### Maximum zone-centre phonon frequency without LO shift and electronic permittivity of crystals of two elements

The following table contains calculated maximum zone-centre phonon frequency without LO shift and electronic permittivity for 14 crystals of two elements. All calculations used r2SCAN and were run in the unnamed code.

| crystal | max. phonon at Γ, no LO shift (cm⁻¹) | electronic relative permittivity |
|---|---|---|
| SiO2 (P6_522) | 1262.80 | 1.935 |
| Li2O (antifluorite) | 550.59 | 2.736 |
| LiCl (rock salt) | 193.12 | 2.830 |
| TiO2 (P6_222) | 990.35 | 3.391 |
| GeO2 (Pbca) | 851.64 | 3.935 |
| AgBr (wurtzite) | 138.84 | 3.957 |
| Cs2O (R-3m) | 281.89 | 4.043 |
| ZrO2 (Pbca) | 790.88 | 4.430 |
| La2O3 (P-3m1) | 441.17 | 4.450 |
| CdS (P3m1) | 296.39 | 5.481 |
| ZrO2 (Pnma) | 691.33 | 5.763 |
| Sc2S3 (C2/m) | 374.06 | 7.153 |
| BP (wurtzite) | 815.11 | 8.676 |
| BP (zinc blende) | 818.25 | 8.742 |

The values of electronic permittivity span the interval between 1.935, for SiO2, and 8.742, for BP (zinc blende). The electronic permittivity and the maximum zone-centre phonon frequency without LO shift do not appear to be correlated in any obvious way for these crystals. GeO2 and AgBr have almost the same electronic permittivity (3.935 and 3.957) but clearly different values of maximum zone-centre phonon frequency without LO shift (851.64 cm⁻¹ and 138.84 cm⁻¹).